Crystals that contain cadmium: calculated elastic constant C44 and Poisson's ratio

We report the elastic constant C44 and Poisson's ratio of 18 crystals that contain cadmium. Every value results from a calculation with PET-OMat-S in UPET.

| crystal | structure | C44 (GPa) | Poisson's ratio |
|---|---|---|---|
| ErYZnCd | F-43m | 36.44 | 0.2879 |
| MgCdO2 | P4/mmm | 70.76 | 0.2963 |
| CdGeAsN | P3m1 | 18.37 | 0.3030 |
| Cd2GePbAs4 | I-4 | 27.32 | 0.3099 |
| ErYCdHg | F-43m | 36.57 | 0.3140 |
| RbCdBr3 | cubic perovskite | 8.04 | 0.3203 |
| Cd4HgTe5 | I-4 | 18.33 | 0.3331 |
| Cd6HgTe7 | R3m | 10.95 | 0.3332 |
| CdNi3N | Pm-3m | 56.41 | 0.3415 |
| ZnCd7Se8 | P3m1 | 14.38 | 0.3439 |
| Zn3Cd3TeS5 | P3m1 | 14.67 | 0.3448 |
| Cd4Hg2SeS5 | P3m1 | 14.50 | 0.3480 |
| Ac4CdHgGe2 | R-3m | 12.24 | 0.3656 |
| CdSnSb2 | R3m | 9.62 | 0.3681 |
| Rb2HfCdTe4 | P-6m2 | 6.12 | 0.3822 |
| LiCdN | half-Heusler | 5.68 | 0.4134 |
| CdCuO2 | P3m1 | 10.86 | 0.4274 |
| CrCdS2 | R3m | 7.22 | 0.4299 |

- The Poisson's ratio ranges from 0.2879 for ErYZnCd to 0.4299 for CrCdS2.
- A higher Poisson's ratio mostly goes with a lower elastic constant C44 in this set.
- One exception is Cd4Hg2SeS5: its Poisson's ratio is higher than that of RbCdBr3 (0.3480 against 0.3203), yet its elastic constant C44 is higher (14.50 GPa against 8.04 GPa).
- The elastic constant C44 separates CdNi3N (56.41 GPa) from ZnCd7Se8 (14.38 GPa), even though their Poisson's ratio nearly matches (0.3415 and 0.3439).